### Table of band gaps for crystals that contain carbon

Calculations with PBE0, carried out in VASP, gave the band gaps of 10 crystals that contain carbon shown in the table. These calculations were performed on structures previously relaxed with r2SCAN. The values of mean atomic mass were taken from the formulas and were not part of the computed results.

| crystal | structure | band gap (eV) | mean atomic mass (u) |
|---|---|---|---|
| SiCO4 | P321 | 8.6 | 17.35 |
| Si3CO8 | C2/m | 5.9 | 18.69 |
| SiC | P6_3mc | 3.7 | 20.05 |
| Ti2Si3C5 | P3m1 | 2.6 | 24.00 |
| TiSiC2 | R3m | 2.8 | 24.99 |
| TiC | zinc blende | 1.8 | 29.94 |
| ZrSiC2 | R3m | 2.4 | 35.83 |
| ZrSiC2 | P3m1 | 2.2 | 35.83 |
| Y2H2C | I-4m2 | 1.7 | 38.37 |
| SnC | zinc blende | 2.3 | 65.36 |

Crystals with a higher mean atomic mass generally had a smaller band gap, although the trend was not strict. Compared with TiC, SnC had a higher mean atomic mass (65.36 u against 29.94 u) but a larger band gap (2.3 eV against 1.8 eV), contrary to the trend. The 7 crystals that contain silicon had a mean band gap of 4.0 eV, compared with 1.9 eV for the remainder.